For 12 calcium vacancies, the maximum shift of a host atom, outward shift of the neighbours and defect formation energy were calculated with PET-OMat-S using UPET 0.3.1, and the results are given below.

| crystal | crystal structure | defect | max. shift of a host atom (Å) | mean outward shift of neighbours (Å) | defect formation energy (eV) |
|---|---|---|---|---|---|
| CaLaSn | P6_3/mmc | Ca vacancy, cell of 35 atoms | 0.341 | -0.162 | 0.969 |
| CaPb3 | Cu3Au type | Ca vacancy, cell of 31 atoms | 0.106 | -0.106 | 1.604 |
| Ca3Al2Ge2 | Immm | Ca vacancy (7-fold site), cell of 34 atoms | 0.505 | -0.068 | 2.057 |
| Ca2Si3C | R32 | Ca vacancy (next to 2 C, 6 Ca and 12 Si), cell of 23 atoms | 0.162 | -0.005 | 2.185 |
| CaGe2 | R-3m | Ca vacancy, cell of 23 atoms | 0.085 | -0.012 | 2.405 |
| Ca4In4SbAs3 | R3m | Ca vacancy (site 2 of 2), cell of 23 atoms | 0.240 | -0.008 | 2.620 |
| CaBe2Ge2 | P4/nmm | Ca vacancy, cell of 29 atoms | 0.071 | -0.034 | 2.707 |
| Ca3SnH2 | Cmcm | Ca vacancy (4-fold site), cell of 23 atoms | 0.210 | 0.206 | 2.763 |
| CaAgAs | P-62m | Ca vacancy, cell of 26 atoms | 0.093 | -0.033 | 3.284 |
| SrCaCu2P2 | P-3m1 | Ca vacancy, cell of 23 atoms | 0.079 | -0.020 | 3.532 |
| CaCdO2 | P-4m2 | Ca vacancy, cell of 31 atoms | 0.325 | 0.299 | 8.659 |
| CsCaCl3 | Cmmm | Ca vacancy, −1.5% biaxial strain in the (110) plane, cell of 29 atoms | 0.224 | 0.026 | 9.606 |

No clear relation between the maximum shift of a host atom and the defect formation energy is seen in this table. The maximum shift of a host atom ranges from 0.071 Å for the Ca vacancy in CaBe2Ge2 to 0.505 Å for the Ca vacancy in Ca3Al2Ge2.

Defects are modelled as neutral. The atoms added or removed are exchanged with the pure elements in the energies given.